This table holds formation energy and effective hole mass for 8 crystals that contain gold. The calculations used PBE as implemented in GPAW. The column with mean atomic mass needs no calculation. The formula fixes it.

| crystal | structure | mean atomic mass (u) | formation energy (eV/atom) | hole mass (mₑ) |
|---|---|---|---|---|
| K2Au2I3F3 | Fmm2 | 91 | −1.20 | 1.0 |
| RbKAu6S4 | Cm | 120 | −0.32 | 1.5 |
| RbAu3S2 | C2/m | 123 | −0.33 | 1.5 |
| Na4Au2SbAs | Amm2 | 85 | −0.48 | 0.3 |
| CsAu3S2 | P-3m1 | 131 | −0.51 | 0.7 |
| NaAu3S2 | C2/m | 113 | −0.24 | 1.8 |
| K8Ag2Au2BiSb3 | Cm | 94 | −0.46 | 1.2 |
| Cs2Au2I5Br | Fmm2 | 137 | −0.88 | 0.2 |

In most cases, the crystal with the higher formation energy also has the larger effective hole mass. Na4Au2SbAs is an exception. Its formation energy is higher than that of K2Au2I3F3 (−0.48 eV/atom against −1.20 eV/atom), but its effective hole mass is smaller (0.3 mₑ against 1.0 mₑ).

The formation energy is highest for NaAu3S2, with −0.24 eV/atom, and lowest for K2Au2I3F3, with −1.20 eV/atom. The 4 crystals that contain sulfur have a mean formation energy of −0.35 eV/atom. For the others, the mean is −0.76 eV/atom. Some of these crystals exist only on paper. The calculations do not show whether they can all be made.